## Computed values for crystals that contain tellurium: mean nearest-neighbour distance, longitudinal speed of sound and elastic constant C33

The table lists the mean nearest-neighbour distance, longitudinal speed of sound and elastic constant C33 of 15 crystals that contain tellurium, calculated with MACE-MPA-0 in MACE 0.3.16.

| crystal | structure | mean nearest-neighbour distance (Å) | longitudinal speed of sound (km/s) | C33 (GPa) |
|---|---|---|---|---|
| MnGe3TeSe3 | P4/mmm | 2.8376 | 4.29 | 145.2 |
| YCuTeO | P3m1 | 2.2808 | 3.85 | 93.7 |
| Cd4SnTeS4 | R3m | 2.7971 | 3.80 | 88.1 |
| Cu4Te2SeS | P3m1 | 2.3943 | 3.53 | 87.8 |
| Sr5TeSe4 | I4/m | 3.1288 | 4.04 | 87.1 |
| Sc6VTe2 | P-62m | 2.8771 | 4.56 | 86.3 |
| Mg6TeSe3S2 | P3m1 | 2.5595 | 4.84 | 74.9 |
| ZnCd2Te3 | P3m1 | 2.7854 | 3.19 | 69.3 |
| Hg4Te2SeS | R3m | 2.7285 | 2.80 | 68.9 |
| MgSnPbTe3 | P3m1 | 3.1228 | 3.27 | 65.2 |
| Zn2AlCuTe4 | I-42m | 2.6427 | 3.76 | 61.1 |
| PtPbTeS | R3m | 2.7377 | 2.67 | 53.5 |
| GdTlTeSe | R3m | 3.1064 | 2.75 | 50.0 |
| GaAgHg2Te4 | I-42m | 2.7571 | 2.83 | 42.9 |
| NbAlTe2 | P-3m1 | 2.8992 | 3.18 | 27.9 |

The longitudinal speed of sound ranges from 2.67 km/s for PtPbTeS to 4.84 km/s for Mg6TeSe3S2. There is a general trend in the table. When the elastic constant C33 is higher, the longitudinal speed of sound is in most cases higher as well. Compare YCuTeO with Mg6TeSe3S2: the elastic constant C33 is higher for YCuTeO (93.7 GPa) than for Mg6TeSe3S2 (74.9 GPa), while the longitudinal speed of sound of YCuTeO (3.85 km/s) is lower than that of Mg6TeSe3S2 (4.84 km/s). This is an exception to the tendency.